Calculations with HSE06, carried out in VASP, yielded the band gap and formation energy of the 11 crystals of space group I-42m shown in the table. No calculation is involved in the mean atomic mass, which is given by the formula of each crystal.

| crystal | band gap (eV) | mean atomic mass (u) | formation energy (eV/atom) |
|---|---|---|---|
| In2CdSiAs4 | 1.0 | 83.73 | −0.29 |
| GaAg2BiS4 | 1.3 | 77.84 | −0.37 |
| ZrSn3O8 | 3.6 | 47.95 | −2.07 |
| InCd2CuS4 | 1.5 | 66.43 | −0.68 |
| LiMg2AlSe4 | 3.9 | 49.80 | −1.33 |
| InCd2AgSe4 | 1.2 | 95.42 | −0.66 |
| Zr3SnO8 | 5.6 | 43.36 | −3.12 |
| Mg2AlCuTe4 | 2.5 | 81.19 | −0.76 |
| Zn2InCuS4 | 2.1 | 54.67 | −0.78 |
| NaAlHg2S4 | 2.0 | 72.42 | −0.77 |
| NaInCd2Se4 | 1.9 | 84.81 | −0.84 |

Crystals with a higher formation energy tend to have a smaller band gap. An exception is formed by Mg2AlCuTe4 and NaInCd2Se4: Mg2AlCuTe4 has the higher formation energy (−0.76 eV/atom against −0.84 eV/atom), yet its band gap is larger (2.5 eV against 1.9 eV). With −0.29 eV/atom, the formation energy of In2CdSiAs4 is the highest in the table. That of Zr3SnO8, −3.12 eV/atom, is the lowest.